Cobalt vacancies in crystals that contain silicon, calculated outward shift of the neighbours, defect formation energy and maximum shift of a host atom

The table below lists outward shift of the neighbours, defect formation energy and maximum shift of a host atom for 7 cobalt vacancies in crystals that contain silicon, calculated with SevenNet-l3i5 in SevenNet.

```
crystal   crystal structure                                                      defect  mean outward shift of neighbours (Å)  defect formation energy (eV)  max. shift of a host atom (Å)
Co2NiSi6              P-3m1                                Co vacancy, cell of 35 atoms                                 −0.08                          1.90                            0.2
Co2SiGe                P2_1  Co vacancy (next to 6 Co, 3 Ge and 4 Si), cell of 31 atoms                                 −0.04                          1.03                            0.1
CoNiSi4                R-3m                                Co vacancy, cell of 23 atoms                                 −0.06                          2.10                            0.1
FeCoSi4                R-3m                                Co vacancy, cell of 23 atoms                                 −0.04                          1.52                            0.1
CoRuSi2                P2_1                                Co vacancy, cell of 31 atoms                                  0.00                          0.96                            0.1
TiCoSi                P-62m                                Co vacancy, cell of 26 atoms                                  0.00                          1.77                            0.1
Co3NiSi8              Pm-3m                                Co vacancy, cell of 23 atoms                                 −0.06                          1.87                            0.1
```

In most pairs of crystals, the one with the higher defect formation energy has the smaller outward shift of the neighbours. The Co vacancy in TiCoSi and the Co vacancy in Co2SiGe run against this tendency. The Co vacancy in TiCoSi has the higher defect formation energy, 1.77 eV against 1.03 eV, yet its outward shift of the neighbours is larger: 0.00 Å against −0.04 Å. At the top of the defect formation energy range is the Co vacancy in CoNiSi4 with 2.10 eV. At the bottom is the Co vacancy in CoRuSi2 with 0.96 eV. Averaged over the 3 crystals that contain nickel, defect formation energy is 1.96 eV. Over the other crystals it is 1.32 eV. Only neutral defects are considered. The atoms involved are exchanged with the pure elements.